Calculated values of maximum gap near the Fermi level, change in volume per atom and distance to the site's neighbours: point defects in crystals that contain selenium

Listed here are 20 point defects in crystals that contain selenium together with their maximum gap near the Fermi level, change in volume per atom and distance to the site's neighbours, as calculated in the unnamed plane-wave code at the PBE+D3(BJ) level.

| crystal | crystal structure | defect | max. gap near the Fermi level (eV) | change in volume (%) | mean distance to neighbours (Å) |
|---|---|---|---|---|---|
| W4Te3Se5 | Cm | P-doped, cell of 24 atoms | 0.312 | -1.3 | 2.412 |
| GaInTeSe | Cm | Br-doped, cell of 32 atoms | 0.308 | -0.2 | 2.793 |
| InSe | R3m | Si-doped, cell of 28 atoms | 0.255 | -0.7 | 2.439 |
| Hf2Sn2Se3S5 | Cm | N-doped, cell of 24 atoms | 0.470 | -3.1 | 2.064 |
| WMo3Se3S5 | Pm | Re-doped, cell of 24 atoms | 0.592 | -0.9 | 2.423 |
| Ga3InSe3S | P3m1 | Cd-doped, cell of 32 atoms | 0.542 | -1.4 | 2.611 |
| Zr3Se4S2 | R3 | Br-doped, cell of 36 atoms | 0.340 | 0.5 | 2.819 |
| WTeSe | P6_3mc | Mo-doped, −1.5% biaxial strain in the (0001) plane, cell of 24 atoms | 0.722 | -0.1 | 2.619 |
| Sb2SeSI2 | P2_1/m | 12.5% Pb | 1.286 | 0.6 | 3.095 |
| Sb4Te3Se3 | Pm | Si-doped, cell of 40 atoms | 0.241 | -1.4 | 2.829 |
| GaIn3Se4 | P3m1 | Br-doped, cell of 32 atoms | 0.282 | 0.3 | 2.821 |
| WSe2 | P6_3/mmc | Bi-doped, −0.5% biaxial strain in the (0001) plane, cell of 24 atoms | 0.635 | 2.0 | 2.868 |
| W2SeS3 | P-3m1 | 4.17% As | 0.331 | 0.0 | 2.535 |
| WMoSe2S2 | P-6m2 | Re-doped, cell of 24 atoms | 0.347 | 0.1 | 2.393 |
| Bi2Se3 | R-3m | 16.7% P | 0.458 | -4.2 | 2.729 |
| Ga3InTe2Se2 | P3m1 | Al-doped, cell of 32 atoms | 0.376 | -1.0 | 2.469 |
| ZrSeS | C2/m | 12.5% N | 0.233 | -1.9 | 2.064 |
| ZrHfSe2S2 | P3m1 | 25% In, +2.4% biaxial strain in the (0001) plane | 0.336 | -0.7 | 2.707 |
| MoSeS | P-6m2 | Sb-doped, cell of 24 atoms | 0.267 | 4.0 | 2.556 |
| Mo2Te3Se | P3m1 | Br-doped, cell of 24 atoms | 0.460 | 0.3 | 2.628 |

No clear trend links the maximum gap near the Fermi level to the distance to the site's neighbours among these crystals.